# Results for arsenic vacancies in crystals that contain arsenic: maximum gap near the Fermi level and maximum atomic spin moment

For 9 arsenic vacancies in crystals that contain arsenic I calculated the maximum gap near the Fermi level and maximum atomic spin moment with PBE, using VASP, and the following table sets out the results.

| crystal | crystal structure | defect | max. gap near the Fermi level (eV) | max. spin moment of an atom (μB) |
|---|---|---|---|---|
| Be2SiGeAs4 | I-4 | As vacancy, cell of 31 atoms | 0.264 | 0.12 |
| B2SbAs | R3m | As vacancy, cell of 27 atoms | 0.295 | 0.17 |
| AlBSbAs | R3m | As vacancy, cell of 27 atoms | 0.409 | 0.24 |
| Al2GaBAs4 | Pm | As vacancy (site 4 of 4), cell of 31 atoms | 0.418 | 0.12 |
| Ba2As2Se5 | P2_1 | As vacancy (site 4 of 4), cell of 35 atoms | 0.658 | 0.20 |
| Al4AsP3 | Amm2 | As vacancy, −1% biaxial strain in the (001) plane, cell of 31 atoms | 0.752 | 0.06 |
| B6As | R-3m | As vacancy, cell of 27 atoms | 0.769 | 0.11 |
| Al3Ga2As3P2 | Cm | As vacancy (site 2 of 3), cell of 29 atoms | 0.783 | 0.20 |
| Cs3As5O9 | P31m | As vacancy (site 2 of 2), cell of 33 atoms | 2.474 | 0.45 |

Of the crystals in the table, the As vacancy in Cs3As5O9 has the largest maximum gap near the Fermi level (2.474 eV) and the As vacancy in Be2SiGeAs4 the smallest (0.264 eV). I can make out no clear relation between maximum atomic spin moment and maximum gap near the Fermi level in this table.